# Computed values of defect formation energy, outward shift of the neighbours and maximum shift of a host atom for point defects in crystals that contain nitrogen

The following values of defect formation energy, outward shift of the neighbours and maximum shift of a host atom were obtained from PET-OMat-S calculations in UPET for 12 point defects in crystals that contain nitrogen.

```
crystal,crystal structure,defect,defect formation energy (eV),mean outward shift of neighbours (Å),max. shift of a host atom (Å)
Hf2Ti2C3N,R3m,"C-on-N antisite, cell of 32 atoms",1.894,-0.010,0.01
TaMoN2,P6_3/mmc,"Ta-on-Mo antisite, cell of 32 atoms",-1.256,0.004,0.02
Al2PN,P3m1,"P-on-Al antisite (4-fold site), cell of 36 atoms",1.593,-0.249,0.25
Zr3HfN4,R-3m,"Zr-on-Hf antisite, cell of 32 atoms",0.018,0.039,0.04
Sc5Al3N8,Cmm2,"Sc-on-Al antisite (site 1 of 2), cell of 32 atoms",-1.457,0.071,0.08
BN,I-4m2,"B vacancy, −2% biaxial strain in the (001) plane, cell of 31 atoms",5.776,0.125,0.13
Ge5SnN8,Pm,"Ge vacancy (site 4 of 5), cell of 27 atoms",8.672,0.076,0.37
Zr3AlN,Cmcm,"Al-on-Zr antisite (15-fold site), cell of 30 atoms",1.706,-0.006,0.08
Al2GaN3,Cm,"N vacancy (site 6 of 6), cell of 23 atoms",4.221,-0.027,0.15
MgSiN2,I-42d,"Mg-on-Si antisite, cell of 32 atoms",5.699,0.264,0.27
Al3PN2,P3m1,"N vacancy (site 1 of 4), cell of 35 atoms",4.849,0.023,0.10
Al6C3N2,R-3m,"N-on-Al antisite (next to 1 C and 3 N), cell of 33 atoms",5.018,0.250,0.46
```

The defect formation energy ranges from −1.457 eV for the Sc-on-Al antisite in Sc5Al3N8 to 8.672 eV for the Ge vacancy in Ge5SnN8. As a general tendency, the defect formation energy is higher where the maximum shift of a host atom is larger. An exception is found in the Sc-on-Al antisite in Sc5Al3N8 and the C-on-N antisite in Hf2Ti2C3N: although the maximum shift of a host atom of the Sc-on-Al antisite in Sc5Al3N8 is larger (0.08 Å against 0.01 Å), its defect formation energy is lower than that of the C-on-N antisite in Hf2Ti2C3N (−1.457 eV against 1.894 eV). Similarly, the P-on-Al antisite in Al2PN and the N vacancy in Al3PN2 do not conform. The maximum shift of a host atom of the P-on-Al antisite in Al2PN, 0.25 Å, is larger than the 0.10 Å of the N vacancy in Al3PN2. Even so, the defect formation energy of the P-on-Al antisite in Al2PN (1.593 eV) is lower than that of the N vacancy in Al3PN2 (4.849 eV). Each defect is taken to be neutral, and its energy is referred to the pure elements as the source and sink of atoms.